For this exercise, 10 crystals that contain oxygen were calculated with PBE in VASP 6.6.1, and the table gives their refractive index, Poisson's ratio and effective electron mass.

```
crystal                    long-wavelength refractive index  Poisson's ratio  electron mass (mₑ)
AlHO2 (Pmn2_1)                                          1.8             0.16               0.380
Si2GeSnO8 (P2/m)                                        2.0             0.25               0.280
BiAsO4 (Cmcm)                                           2.1             0.28               0.501
YScAl2O6 (P-3m1)                                        2.0             0.29               0.420
PbZrO3 (cubic perovskite)                               2.6             0.29               0.277
LaGaO3 (R-3c)                                           2.2             0.30               0.473
Y2O3 (R-3c)                                             2.0             0.30               0.497
LuGaIn2O6 (P-6m2)                                       2.2             0.34               0.208
ScGaCu2O4 (P-3m1)                                       2.4             0.34               0.455
Ti2N2O (Cmc2_1)                                         2.4             0.37               0.956
```

If we order the crystals by Poisson's ratio, the refractive index mostly increases along the list as well. Check LuGaIn2O6 and PbZrO3 for yourself. LuGaIn2O6 has the higher Poisson's ratio (0.34, against 0.29 for PbZrO3), yet its refractive index (2.2) is lower than that of PbZrO3 (2.6). Another exception is found when we compare Y2O3 with BiAsO4. The Poisson's ratio of Y2O3 is higher, 0.30 against 0.28, but its refractive index is lower: 2.0 for Y2O3 and 2.1 for BiAsO4.